Maximum atomic spin moment and formation energy, computed for crystals of three elements

We calculated maximum atomic spin moment and formation energy for 7 crystals of three elements with PBEsol, using VASP 6.6.1, and put the results in the table below. Just to be clear, the mean atomic mass comes from the formula, not from the calculations.

```
crystal   structure  max. spin moment of an atom (μB)  formation energy (eV/atom)  mean atomic mass (u)
NbVO4        P2_1/c                             1.611                     -2.6055                  34.6
CrCoSi     P6_3/mmc                             1.336                     -0.3625                  46.3
Nd2NiO4      I4/mmm                             2.670                     -2.7313                  58.7
GdInO3        P-3m1                             6.771                     -2.5228                  64.0
GdTaO4         P2/c                             6.784                     -3.3353                  67.0
FeRu5Sn6       C2/m                             2.550                     -0.0416                 106.1
Cu2PtRh        P3m1                             0.317                      0.0357                 106.3
```

GdTaO4 has the largest maximum atomic spin moment here, 6.784 μB. At the other end is Cu2PtRh, with 0.317 μB. Maximum atomic spin moment and formation energy mostly pull in opposite directions in this table. GdInO3 and NbVO4 don't follow the trend. The maximum atomic spin moment of GdInO3 is 6.771 μB, that of NbVO4 1.611 μB, yet GdInO3 has the higher formation energy: -2.5228 eV/atom against -2.6055 eV/atom. The 4 crystals that contain oxygen have a mean maximum atomic spin moment of 4.459 μB, the rest 1.401 μB.